For 11 crystals of space group C222 that contain phosphorus, the lattice parameter b, mean nearest-neighbour distance and lattice parameter c were computed at the MACE-MPA-0 level in MACE 0.3.16 and are listed here.

```json
[
  {"crystal": "Al2B4PN5", "b (Å)": 12.25, "mean nearest-neighbour distance (Å)": 1.7214, "c (Å)": 4.08},
  {"crystal": "B6SbAsP4", "b (Å)": 14.39, "mean nearest-neighbour distance (Å)": 2.0114, "c (Å)": 4.67},
  {"crystal": "Al3P2N", "b (Å)": 15.21, "mean nearest-neighbour distance (Å)": 2.1014, "c (Å)": 5.19},
  {"crystal": "Ga4B2SbAsP4", "b (Å)": 17.10, "mean nearest-neighbour distance (Å)": 2.2448, "c (Å)": 5.14},
  {"crystal": "AlGa2P3", "b (Å)": 16.52, "mean nearest-neighbour distance (Å)": 2.3820, "c (Å)": 5.50},
  {"crystal": "Ga3AsP2", "b (Å)": 16.73, "mean nearest-neighbour distance (Å)": 2.4025, "c (Å)": 5.59},
  {"crystal": "Al4Ga2SbAs4P", "b (Å)": 17.21, "mean nearest-neighbour distance (Å)": 2.4556, "c (Å)": 5.77},
  {"crystal": "Al3In3As4P2", "b (Å)": 17.62, "mean nearest-neighbour distance (Å)": 2.4921, "c (Å)": 5.88},
  {"crystal": "Ga3Sb2P", "b (Å)": 17.83, "mean nearest-neighbour distance (Å)": 2.4981, "c (Å)": 6.00},
  {"crystal": "AlGa2In3As4P2", "b (Å)": 17.71, "mean nearest-neighbour distance (Å)": 2.5013, "c (Å)": 5.91},
  {"crystal": "Ga3In3As4P2", "b (Å)": 17.70, "mean nearest-neighbour distance (Å)": 2.5094, "c (Å)": 5.94}
]
```

The lattice parameter b ranged from 12.25 Å for Al2B4PN5 to 17.83 Å for Ga3Sb2P. On the whole, the mean nearest-neighbour distance tended to be larger where the lattice parameter b was larger. Ga3Sb2P and Ga3In3As4P2 went against the tendency. The lattice parameter b was larger for Ga3Sb2P (17.83 Å) than for Ga3In3As4P2 (17.70 Å), while the mean nearest-neighbour distance of Ga3Sb2P (2.4981 Å) was smaller than that of Ga3In3As4P2 (2.5094 Å). Taking only the 3 crystals that contain boron gave a mean lattice parameter b of 14.58 Å. The other crystals averaged 17.07 Å.